Computed Poisson's ratio, lattice parameter a and elastic constant C12 of crystals of space group R3 that contain selenium

Below you will find Poisson's ratio, lattice parameter a and elastic constant C12 of 7 crystals of space group R3 that contain selenium. The numbers come from SevenNet-l3i5 calculations run in SevenNet.

| crystal | Poisson's ratio | a (Å) | C12 (GPa) |
|---|---|---|---|
| Al2GaInSe6 | 0.410 | 6.651 | 59.21 |
| AlGaIn2Se6 | 0.404 | 6.754 | 56.95 |
| Mg2GeSnSe6 | 0.374 | 6.788 | 50.09 |
| ScAlGaInSe6 | 0.368 | 6.708 | 52.11 |
| Cd6Se5S | 0.365 | 7.551 | 39.93 |
| Sc2GaInSe6 | 0.340 | 6.829 | 40.87 |
| Zn6Se5S | 0.331 | 6.959 | 48.17 |

Sorting by elastic constant C12 mostly sorts by lattice parameter a in reverse: crystals with a higher elastic constant C12 generally show a smaller lattice parameter a. AlGaIn2Se6 goes against this: its elastic constant C12 is higher than that of ScAlGaInSe6 (56.95 GPa against 52.11 GPa), yet its lattice parameter a is larger (6.754 Å against 6.708 Å).